Band gaps of crystals that contain germanium

The table below lists the band gaps of 13 crystals that contain germanium, as calculated with PBE0@PBE in GPAW. All calculations were performed on structures previously relaxed with LDA. Unlike the other columns, the mean atomic mass was not calculated but derived from the formula.

| crystal | structure | mean atomic mass (u) | band gap (eV) |
|---|---|---|---|
| In2Cd3GeO8 | Cm | 54.82 | 2.5 |
| MgGe2O4 | Imma | 33.37 | 2.7 |
| GeSeS | Pc | 61.22 | 3.0 |
| Si3GeSe4S4 | P1 | 50.08 | 3.4 |
| GeC | P6_3mc | 42.32 | 3.5 |
| Ge3SnO8 | C2/m | 38.72 | 4.1 |
| GeO2 | P4_2/mnm | 34.88 | 4.5 |
| K2WGeF12 | Cmmm | 35.17 | 5.0 |
| ZrSi2GeN4O2 | P1 | 30.80 | 5.8 |
| Li8GeO6 | P6_3cm | 14.94 | 6.5 |
| SiGeO4 | Pc | 27.45 | 7.4 |
| Mg2SiGeO6 | R3 | 24.53 | 7.6 |
| Si3GeO8 | C2 | 23.74 | 7.7 |

For most entries, a higher mean atomic mass is accompanied by a smaller band gap. An exception is found in GeC and MgGe2O4: GeC has the higher mean atomic mass of the two (42.32 u against 33.37 u), yet its band gap is larger than that of MgGe2O4 (3.5 eV against 2.7 eV). In this set, the band gap is largest for Si3GeO8 and smallest for In2Cd3GeO8, with values of 7.7 eV and 2.5 eV.